Screening results: bulk modulus, Young's modulus and Fermi velocity for crystals that contain cobalt

Using GPAW 26.7.0 with PBEsol, we computed the bulk modulus, Young's modulus and Fermi velocity for a set of 13 crystals that contain cobalt, listed in the table that follows.

| crystal | structure | bulk modulus (GPa) | Young's modulus (GPa) | mean Fermi velocity (×10⁵ m/s) |
|---|---|---|---|---|
| Co2IN | P-4m2 | 107 | 36 | 1.9 |
| HfCoSi | half-Heusler | 166 | 137 | 1.7 |
| LiGa2Co | Heusler | 120 | 152 | 5.6 |
| Al3Co | Cu3Au type | 136 | 175 | 5.5 |
| ZnCo | CsCl type | 185 | 186 | 2.1 |
| HfCoBi | half-Heusler | 139 | 188 | 1.4 |
| AlCoNiRu | F-43m | 217 | 196 | 1.9 |
| AlCoCu2 | P4/mmm | 178 | 207 | 3.5 |
| Fe2CoRh | Heusler | 220 | 213 | 3.0 |
| HfCo3 | Cu3Au type | 207 | 227 | 2.4 |
| Fe2CoRh | P4/mmm | 223 | 242 | 2.9 |
| CoNi3 | Cu3Au type | 232 | 290 | 2.3 |
| MnCo2Si | Heusler | 247 | 308 | 5.1 |

At the top of the range, the bulk modulus of MnCo2Si is highest, at 247 GPa. At the bottom sits Co2IN, with 107 GPa. The bulk modulus and the Young's modulus follow each other fairly well. A higher bulk modulus usually means a higher Young's modulus. Compare HfCoSi with Al3Co: the bulk modulus is higher for HfCoSi (166 GPa against 136 GPa), while the Young's modulus is lower (137 GPa against 175 GPa).